**Computed density, Poisson's ratio and mean nearest-neighbour distance for a set of elemental crystals**

We calculated the density, Poisson's ratio and mean nearest-neighbour distance of 7 elemental crystals with BLYP, using SIESTA, and the results are collected in the following table.

| crystal | structure | density (g/cm³) | Poisson's ratio | mean nearest-neighbour distance (Å) |
|---|---|---|---|---|
| Fe | bcc | 7.793 | 0.39 | 2.49 |
| Ti | fcc | 4.468 | 0.36 | 2.93 |
| Cu | hcp | 8.464 | 0.36 | 2.60 |
| Na | bcc | 1.043 | 0.31 | 3.62 |
| Mg | hcp | 1.742 | 0.27 | 3.19 |
| Ru | fcc | 11.533 | 0.26 | 2.74 |
| C | diamond | 3.340 | 0.06 | 1.57 |

Of all entries, Fe shows the highest Poisson's ratio, 0.39, and C the lowest, 0.06. In the present data, the density gives no reliable indication of the Poisson's ratio. Relative to measurement, BLYP generally overestimates volumes by a small amount and therefore underestimates densities.